**Computed values for crystals of space group P4/mmm: elastic constant C11, formation energy, shear modulus and elastic constant C13**

Below are the elastic constant C11, formation energy, shear modulus and elastic constant C13 of 14 crystals of space group P4/mmm. All values come from calculations with PET-OMat-S in UPET.

```
crystal	C11 (GPa)	formation energy (eV/atom)	shear modulus (GPa)	C13 (GPa)
HfCrC2	400.0	-0.2143	139	110.9
ZnAl3Pd12	171.6	-0.5429	37	146.4
Fe3Pd2Pt	286.1	-0.1206	80	124.2
SrLi2PbH6	96.5	-0.1972	34	20.8
Cr5AlSi4	177.0	-0.0678	34	108.5
Ag2PtIr	274.0	0.3057	41	128.6
Nb3Al5	181.4	-0.3028	60	92.1
Ta2MnFe	352.7	-0.2231	86	148.7
Mg6Zn2CN	123.3	-0.0966	43	41.1
TaCo2Ir	417.1	-0.4020	155	162.9
CaHfAg2Sn4	80.2	-0.2608	20	39.8
CrCuTe2	98.4	0.0178	23	32.1
TiNb4Ru5	316.6	-0.2792	61	184.2
PdRu	364.6	0.2705	115	164.4
```

The highest formation energy belongs to Ag2PtIr, at 0.3057 eV/atom. The lowest formation energy belongs to ZnAl3Pd12, at -0.5429 eV/atom. No clear connection between the elastic constant C13 and the formation energy can be read from this table. The elastic constant C13 of TaCo2Ir (162.9 GPa) is close to that of PdRu (164.4 GPa). Their formation energy, however, differs clearly, at -0.4020 eV/atom against 0.2705 eV/atom.